The following band gap and electron affinity of 6 films that contain scandium were calculated with Quantum ESPRESSO at the PBEsol level.

```
crystal           crystal structure                     film  band gap (eV)  electron affinity (eV)
ScInCu2O4(010)                 C2/m                    6.5 Å           0.92                    3.71
Sc2AlGaN4(11-20)               P3m1                    5.0 Å           1.72                    2.69
Sc4InN5(110)                 I4/mmm                    4.5 Å           1.10                    2.66
YSc4N5(110)                    C2/m                    9.1 Å           0.56                    2.92
YSc2InN4(100)                 I-4m2                    9.3 Å           1.00                    2.77
ScAl5O9(0001)                     –  13 Å, Sc at the surface           1.85                    1.03
```

ScAl5O9(0001) has the largest band gap in the table (1.85 eV), and YSc4N5(110) has the smallest band gap (0.56 eV). A larger electron affinity generally goes with a smaller band gap across these crystals. ScInCu2O4(010) and YSc4N5(110) go against this tendency: ScInCu2O4(010) has the larger electron affinity (3.71 eV against 2.92 eV), yet its band gap is larger (0.92 eV against 0.56 eV).